Table of point defects in crystals that contain lead with their distance to the site's neighbours and change in volume per atom

Here are 10 point defects in crystals that contain lead with their distance to the site's neighbours and change in volume per atom. The values come from PBE calculations run in CP2K.

\begin{tabular}{lrrrr}
\hline
crystal & crystal structure & defect & mean distance to neighbours (Å) & change in volume (\%) \\
\hline
Pb6Te5Se & C2/m & Sb-doped, cell of 24 atoms & 3.189 & -0.8 \\
Pb3TeSe2 & P-3m1 & Sb-doped, −1.5\% biaxial strain in the (0001) plane, cell of 24 atoms & 3.153 & -0.4 \\
SnPb3S4 & P4/mmm & 6.25\% Bi & 3.107 & 1.6 \\
Pb2TeS & R-3m & Se-doped, −1.5\% biaxial strain in the (0001) plane, cell of 28 atoms & 3.099 & 0.5 \\
SnPbSe2 & R-3m & In-doped, cell of 28 atoms & 3.054 & -0.9 \\
PdPb2 & I4/mcm & Pt-doped, cell of 24 atoms & 3.026 & -0.1 \\
SnPb4S5 & Immm & 12.5\% Li & 2.895 & -4.0 \\
Cd2Pb2Se3S & Pm & 25\% Ga & 2.881 & 0.7 \\
NbPbS2 & P6\_3/mmc & 6.25\% Se & 2.607 & 1.0 \\
SnPb2O4 & P4\_2/mbc & Al-doped, cell of 28 atoms & 1.990 & -4.3 \\
\hline
\end{tabular}

In this set, knowing the distance to the site's neighbours doesn't tell you much about the change in volume per atom. Split the table by whether the crystals contain tellurium: the 3 that do average 3.147 Å in distance to the site's neighbours, the others 2.794 Å.